The table below lists the minimum direct gap and ionisation energy of 9 films that contain oxygen, calculated with MS2 in VASP. All calculations started from structures that had been relaxed with PBE.

| crystal | crystal structure | film | minimum direct gap (eV) | ionisation energy (eV) |
|---|---|---|---|---|
| BaO2(001) | I4/mmm | 3.5 Å | 3.23 | 4.439 |
| SiGeO4(010) | P2_12_12 | 4.7 Å | 4.11 | 7.976 |
| TeO2(010) | P2_12_12_1 | 10.2 Å | 3.11 | 5.984 |
| MgO(110) | rock salt | 15.0 Å | 2.32 | 4.755 |
| ScAlO3(001) | Pnma | 9.9 Å | 3.85 | 6.466 |
| CaMoO4(001) | I4_1/a | 5.8 Å | 3.80 | 7.614 |
| NaTaO3(100) | Cmcm | 14.4 Å | 3.85 | 7.373 |
| Ba2HfO4(001) | I4/mmm | 20.4 Å | 3.12 | 3.706 |
| LaAuO2(11-20) | R-3m | 7.8 Å | 2.66 | 4.432 |

Crystals with a higher ionisation energy mostly had a larger minimum direct gap as well, though not in every case. The trend did not hold for MgO(110) and Ba2HfO4(001): MgO(110) had the higher ionisation energy (4.755 eV, against 3.706 eV for Ba2HfO4(001)), but its minimum direct gap, 2.32 eV, was smaller than that of Ba2HfO4(001), 3.12 eV. SiGeO4(010) came out with the largest minimum direct gap, 4.11 eV, while MgO(110) had the smallest minimum direct gap, 2.32 eV.